The table lists volume per atom, minimum direct gap and effective electron mass for 10 crystals that contain magnesium. All values were calculated with MS2 in VASP.

```json
[
  {"crystal": "Mg2SiO4 (spinel)", "volume per atom (Å³)": 9.3, "minimum direct gap (eV)": 5.57, "electron mass (mₑ)": 0.38},
  {"crystal": "MgZnO2 (P4/mmm)", "volume per atom (Å³)": 9.5, "minimum direct gap (eV)": 3.09, "electron mass (mₑ)": 0.23},
  {"crystal": "MgZn2O3 (I4/mmm)", "volume per atom (Å³)": 9.6, "minimum direct gap (eV)": 2.86, "electron mass (mₑ)": 0.23},
  {"crystal": "Mg2GeO4 (spinel)", "volume per atom (Å³)": 10.1, "minimum direct gap (eV)": 3.45, "electron mass (mₑ)": 0.32},
  {"crystal": "Mg2ZnN2 (P-3m1)", "volume per atom (Å³)": 11.2, "minimum direct gap (eV)": 0.95, "electron mass (mₑ)": 0.12},
  {"crystal": "MgGeN2 (P3m1)", "volume per atom (Å³)": 12.0, "minimum direct gap (eV)": 0.33, "electron mass (mₑ)": 0.12},
  {"crystal": "LaYMgO4 (I4mm)", "volume per atom (Å³)": 12.7, "minimum direct gap (eV)": 3.08, "electron mass (mₑ)": 0.53},
  {"crystal": "MgHfO3 (P4mm)", "volume per atom (Å³)": 13.5, "minimum direct gap (eV)": 2.69, "electron mass (mₑ)": 0.40},
  {"crystal": "Mg3CdTe2Se2 (Pmmm)", "volume per atom (Å³)": 23.7, "minimum direct gap (eV)": 0.59, "electron mass (mₑ)": 0.16},
  {"crystal": "Mg4HfTiSe8 (P222_1)", "volume per atom (Å³)": 24.0, "minimum direct gap (eV)": 0.97, "electron mass (mₑ)": 1.05}
]
```

Minimum direct gap ranges from 0.33 eV for MgGeN2 to 5.57 eV for Mg2SiO4. There is a tendency here. Crystals with a larger volume per atom usually have a smaller minimum direct gap.

An example that breaks the trend is Mg4HfTiSe8, whose volume per atom of 24.0 Å³ is larger than the 12.0 Å³ of MgGeN2, but whose minimum direct gap of 0.97 eV is larger than the 0.33 eV of MgGeN2. Crystals that contain oxygen number 6. On average their minimum direct gap is 3.46 eV. For the remaining crystals it is 0.71 eV.